## Calculated Fermi velocity and lattice parameter a of crystals with the half-Heusler structure that contain silicon

Below, the Fermi velocity and lattice parameter a are listed for 9 crystals with the half-Heusler structure that contain silicon. These values were obtained from calculations with r2SCAN in VASP 6.6.1. The mean atomic mass is listed for reference. It follows from the formula and is not a result of the calculations.

```
crystal	mean atomic mass (u)	mean Fermi velocity (×10⁵ m/s)	a (Å)
PdMoSi	77	1.94	5.90
ZnPtSi	96	10.61	5.81
CdPtSi	112	10.17	6.10
PdSiAs	70	7.21	5.97
HgPtSi	141	8.70	6.16
VNiSi	46	1.50	5.45
GaCuSi	54	9.05	5.74
VRuSi	60	2.40	5.69
VPtSi	91	1.82	5.79
```

Of all crystals listed, HgPtSi has the largest lattice parameter a, at 6.16 Å, and VNiSi the smallest, at 5.45 Å. The lattice parameter a and the mean atomic mass broadly rise together: the crystals with a larger lattice parameter a mostly have a higher mean atomic mass. An exception is seen with PdSiAs and ZnPtSi: PdSiAs has the larger lattice parameter a (5.97 Å against 5.81 Å), yet its mean atomic mass (70 u) is lower than that of ZnPtSi (96 u). Averaged over the 3 crystals that contain vanadium, the lattice parameter a comes to 5.64 Å. The other crystals give a mean of 5.95 Å. When one element is exchanged for heavier members of the same group, as in ZnPtSi 5.81 Å, CdPtSi 6.10 Å, HgPtSi 6.16 Å, the lattice parameter a rises at each step.